Results for crystals that contain oxygen, band gap and maximum atomic spin moment

The table below lists the band gap and maximum atomic spin moment of 9 crystals that contain oxygen, all calculated with mBEEF in VASP. The geometries used here come from an earlier relaxation with r2SCAN.

<table>
<tr><th>crystal</th><th>structure</th><th>band gap (eV)</th><th>max. spin moment of an atom (μB)</th></tr>
<tr><td>Ba2NbFeO6</td><td>Fm-3m</td><td>1.1</td><td>4.131</td></tr>
<tr><td>SrCrO2</td><td>P4/mmm</td><td>1.0</td><td>3.432</td></tr>
<tr><td>SrFeO2</td><td>P4/mmm</td><td>0.8</td><td>3.492</td></tr>
<tr><td>TaFePb2O6</td><td>Pmm2</td><td>0.2</td><td>4.139</td></tr>
<tr><td>Sr2VO4</td><td>I4/mmm</td><td>0.0</td><td>1.053</td></tr>
<tr><td>VO2</td><td>rutile</td><td>0.0</td><td>1.186</td></tr>
<tr><td>Ti3WO8</td><td>Immm</td><td>0.0</td><td>0.932</td></tr>
<tr><td>SrCuO2</td><td>Cmcm</td><td>0.0</td><td>0.551</td></tr>
<tr><td>SrMnO2</td><td>P4/mmm</td><td>0.0</td><td>2.836</td></tr>
</table>

The maximum atomic spin moment is largest for TaFePb2O6, at 4.139 μB, and smallest for SrCuO2, at 0.551 μB. As a rough rule in this table, the band gap is larger for crystals whose maximum atomic spin moment is larger, although not every pair follows it. One pair that goes against the trend is TaFePb2O6 and SrCrO2. The maximum atomic spin moment is 4.139 μB for TaFePb2O6 and 3.432 μB for SrCrO2, while the band gap is 0.2 eV and 1.0 eV, so the band gap of TaFePb2O6 is smaller despite its larger maximum atomic spin moment. Despite a very similar maximum atomic spin moment, 4.131 μB and 4.139 μB, the band gap of Ba2NbFeO6 (1.1 eV) is clearly different from that of TaFePb2O6 (0.2 eV). For the 3 crystals that contain iron, the mean maximum atomic spin moment is 3.921 μB. The rest of the table averages 1.665 μB.